The table below lists the band gap, electron affinity and ionisation energy of 15 films that contain lithium, all calculated with LAK in VASP. The crystal structures used here had been relaxed beforehand with PBEsol.

| crystal | crystal structure | film | band gap (eV) | electron affinity (eV) | ionisation energy (eV) |
|---|---|---|---|---|---|
| Li2ZrF6(10-10) | P-31m | 12.9 Å | 7.5 | 1.9 | 9.36 |
| LiCl(001) | rock salt | 7.7 Å | 6.7 | 0.8 | 7.49 |
| LiAlO2(001) | P4_12_12 | 9.4 Å | 4.4 | 2.2 | 6.68 |
| LiNbO3(001) | C2/c | 19.6 Å | 3.0 | 3.5 | 6.57 |
| LiAg2BrCl2(11-20) | P3m1 | 7.7 Å | 2.8 | 3.7 | 6.52 |
| LiBeBO3(010) | P-1 | 11.9 Å | 5.2 | 1.3 | 6.46 |
| LiCuO2(100) | C2/m | 12.5 Å | 0.7 | 5.7 | 6.43 |
| LiI(110) | rock salt | 4.2 Å | 4.3 | 2.0 | 6.23 |
| LiGaO2(100) | Pna2_1 | 13.5 Å | 2.6 | 3.4 | 6.01 |
| LiInTe2(11-20) | P3m1 | 9.0 Å | 1.7 | 4.1 | 5.78 |
| Li3ICl2(100) | I4/mmm | 7.8 Å | 3.7 | 1.7 | 5.42 |
| LiCoO2(11-20) | R-3m | 8.4 Å | 0.5 | 4.4 | 4.88 |
| LiH(110) | rock salt | 9.9 Å | 3.7 | 0.9 | 4.59 |
| Li4PCl(11-20) | R-3m | 10.5 Å | 1.6 | 2.6 | 4.26 |
| Li4NF(001) | I4_1/a | 4.9 Å | 0.8 | 1.8 | 2.64 |

- As a rule of thumb for this table, a larger band gap goes along with a smaller electron affinity, though not in every case.
- The tendency does not hold for LiNbO3(001) and Li4NF(001). Although the band gap of LiNbO3(001) is larger (3.0 eV against 0.8 eV), its electron affinity is larger than that of Li4NF(001) (3.5 eV against 1.8 eV).
- Li2ZrF6(10-10) shows the largest band gap in this set, 7.5 eV, and LiCoO2(11-20) the smallest, 0.5 eV.